Results for ionisation energy, electron affinity and minimum direct gap of films with (10-10) faces

For 9 films with (10-10) faces, the ionisation energy, electron affinity and minimum direct gap were calculated with r2SCAN in GPAW, and the results are collected in the following table.

| crystal | crystal structure | film | ionisation energy (eV) | electron affinity (eV) | minimum direct gap (eV) |
|---|---|---|---|---|---|
| HgTe(10-10) | wurtzite | 15.9 Å | 5.097 | 4.611 | 0.486 |
| GaSb(10-10) | wurtzite | 7.6 Å | 4.778 | 4.001 | 0.949 |
| CdTe(10-10) | wurtzite | 11.9 Å | 5.540 | 3.890 | 1.650 |
| ZnSe(10-10) | P6_3mc | 6.9 Å | 5.882 | 3.790 | 2.092 |
| MgTe(10-10) | P6_422 | 6.5 Å | 5.570 | 3.159 | 2.782 |
| Mg4PBr5(10-10) | P-62m | 20.4 Å | 5.673 | 2.902 | 2.965 |
| SiC(10-10) | P6_3mc | 8.0 Å, H-capped | 5.208 | 2.029 | 3.179 |
| AlN(10-10) | wurtzite | 8.1 Å | 5.808 | 2.697 | 3.185 |
| CsCdBr3(10-10) | P6_3/mmc | 6.6 Å | 6.050 | 2.153 | 3.897 |

Among the crystals listed, CsCdBr3(10-10) has the largest minimum direct gap, at 3.897 eV, whereas the smallest minimum direct gap, 0.486 eV, belongs to HgTe(10-10). Crystals with a larger electron affinity tend to have a smaller minimum direct gap. An exception is provided by AlN(10-10) and SiC(10-10). The electron affinity is larger for AlN(10-10), at 2.697 eV compared with 2.029 eV, yet the minimum direct gap of AlN(10-10) is larger, at 3.185 eV compared with 3.179 eV. When the 3 crystals that contain tellurium are taken separately, their minimum direct gaps average 1.639 eV. The other crystals average 2.711 eV.